**Maximum zone-centre phonon frequency without LO shift and elastic constant C11 for crystals that contain silicon**

The table lists 8 crystals that contain silicon with their maximum zone-centre phonon frequency without LO shift and elastic constant C11. All values were calculated with PBE in GPAW 26.7.0.

\begin{tabular}{lrrr}
\hline
crystal & structure & max. phonon at Γ, no LO shift (cm⁻¹) & C11 (GPa) \\
\hline
SrSi2 & I4/mmm & 476.9 & 44.8 \\
SiPb & zinc blende & 273.4 & 65.1 \\
SiSn & P-3m1 & 370.1 & 68.9 \\
SiGe3 & P-4m2 & 384.9 & 141.9 \\
Si3Ge & R3m & 481.7 & 167.4 \\
HfSiC2 & P-4m2 & 735.4 & 309.5 \\
Si3N4 & P6\_3/m & 1028.3 & 398.2 \\
SiC & P3m1 & 889.8 & 489.6 \\
\hline
\end{tabular}

The maximum zone-centre phonon frequency without LO shift mostly rises with the elastic constant C11. Crystals with a higher elastic constant C11 usually show a higher maximum zone-centre phonon frequency without LO shift. SiSn and SrSi2 go against this tendency. SiSn has the higher elastic constant C11 of the two (68.9 GPa against 44.8 GPa). Yet its maximum zone-centre phonon frequency without LO shift is lower (370.1 cm⁻¹ against 476.9 cm⁻¹).